The table lists the mean nearest-neighbour distance and density of states near the Fermi level of 8 crystals that contain hafnium, calculated with PBE in Quantum ESPRESSO 7.5. The mean atomic mass is not a result of the calculations. It follows from the chemical formula.

| crystal | structure | mean atomic mass (u) | mean nearest-neighbour distance (Å) | DOS within 0.2 eV of the Fermi level (states/eV per atom) |
|---|---|---|---|---|
| HfPt | CsCl type | 186.79 | 2.884 | 0.790 |
| HfGaNi2As | I4mm | 88.10 | 2.454 | 0.597 |
| HfGaAu | P-6m2 | 148.39 | 2.716 | 0.497 |
| HfTa2N3 | P-3m1 | 97.07 | 2.222 | 0.368 |
| ZrHfTiN3 | P3m1 | 59.93 | 2.213 | 0.354 |
| Hf2Nb2MoC5 | R-3m | 69.88 | 2.251 | 0.326 |
| BaSrHfNbO6 | Pmmm | 59.23 | 2.224 | 0.280 |
| Ba2HfNbO6 | P4/mmm | 64.21 | 2.245 | 0.255 |

The mean nearest-neighbour distance ranges from 2.213 Å for ZrHfTiN3 to 2.884 Å for HfPt. Where the mean atomic mass is higher, the mean nearest-neighbour distance is mostly larger too. HfTa2N3 departs from this tendency: its mean atomic mass is higher than that of Hf2Nb2MoC5 (97.07 u against 69.88 u), yet its mean nearest-neighbour distance is smaller (2.222 Å against 2.251 Å).